**Reading a table of elastic constant C44 and density for crystals that contain copper**

Here we look at 12 crystals that contain copper. For each one, the elastic constant C44 and density were computed with MACE-MPA-0, using MACE 0.3.16, and the results are collected in the table.

| crystal | structure | C44 (GPa) | density (g/cm³) |
|---|---|---|---|
| ZnCu2SiO4 | P-3m1 | 35.8 | 5.427 |
| CuSiAsS | R3m | 26.4 | 4.243 |
| NiCuSn2 | P3m1 | 47.1 | 8.101 |
| LiYCu4 | F-43m | 35.2 | 6.211 |
| NiCu2Ag | P4/mmm | 82.9 | 9.228 |
| TiAlCuIr | F-43m | 103.1 | 9.659 |
| CeCu2BiSe2O2 | P4mm | 15.4 | 7.784 |
| ZnIn4CuO8 | F-43m | 61.3 | 6.429 |
| NaLi2CuO2 | I4mm | 18.3 | 3.025 |
| CuGeBiSe | R3m | 9.7 | 6.601 |
| AlCu2Ru | F-43m | 107.9 | 8.286 |
| GaCuS2 | R-3m | 7.8 | 4.176 |

Of all the crystals listed, TiAlCuIr has the highest density and NaLi2CuO2 the lowest density, with 9.659 g/cm³ and 3.025 g/cm³. In this table, elastic constant C44 and density tend to move in the same direction, with a higher elastic constant C44 in most cases pairing with a higher density. The trend breaks for ZnCu2SiO4 and CeCu2BiSe2O2: ZnCu2SiO4 has a higher elastic constant C44 (35.8 GPa, against 15.4 GPa for CeCu2BiSe2O2), but the density of ZnCu2SiO4 is lower, at 5.427 g/cm³ against 7.784 g/cm³. A second case worth looking at involves CuSiAsS and CuGeBiSe. Here CuSiAsS has the higher elastic constant C44, with 26.4 GPa against 9.7 GPa for CuGeBiSe. Its density, however, is lower, at 4.243 g/cm³ compared with 6.601 g/cm³ for CuGeBiSe.